### Calculated formation energy, band gap and lattice parameter a of crystals of space group I-4m2 that contain hydrogen

Here we look at 7 crystals of space group I-4m2 that contain hydrogen. Their formation energy, band gap and lattice parameter a, as listed below, are results of calculations with PBE, performed in VASP 6.6.1. The mean atomic mass given in the table is not a result of the calculations. It follows directly from the chemical formula.

| crystal | formation energy (eV/atom) | band gap (eV) | mean atomic mass (u) | a (Å) |
|---|---|---|---|---|
| NaCuPdH4 | 0.055 | 0.0 | 28.14 | 4.951 |
| NaAgPdH4 | -0.022 | 0.2 | 34.47 | 5.156 |
| NaAlH4 | -0.054 | 2.2 | 9.00 | 6.649 |
| KAlH4 | -0.146 | 3.8 | 11.69 | 6.907 |
| RbAlH4 | -0.161 | 4.1 | 19.41 | 7.069 |
| NaLiPdH4 | -0.256 | 1.9 | 20.05 | 5.118 |
| NaLiPtH4 | -0.371 | 2.2 | 32.72 | 5.064 |

Broadly speaking, the band gap increases with the lattice parameter a in this set, so that a larger lattice parameter a generally means a larger band gap. Not every crystal fits this picture. For NaAgPdH4 the lattice parameter a is 5.156 Å, which is larger than the 5.064 Å of NaLiPtH4, but for NaLiPtH4 the band gap is 2.2 eV, and that of NaAgPdH4, 0.2 eV, is smaller. Of the crystals in the table, RbAlH4 has the largest band gap, 4.1 eV, and NaCuPdH4 has the smallest, 0.0 eV. Of the crystals in the table, 3 contain palladium. Their mean band gap is 0.7 eV, whereas the remaining crystals have a mean of 3.1 eV. For NaAgPdH4 the lattice parameter a is 5.156 Å and for NaLiPdH4 it is 5.118 Å, almost the same value. The band gap, on the other hand, is 0.2 eV for NaAgPdH4 and 1.9 eV for NaLiPdH4. It should be kept in mind that such calculations cannot show whether every one of these crystals can be made, and some of them exist only on paper.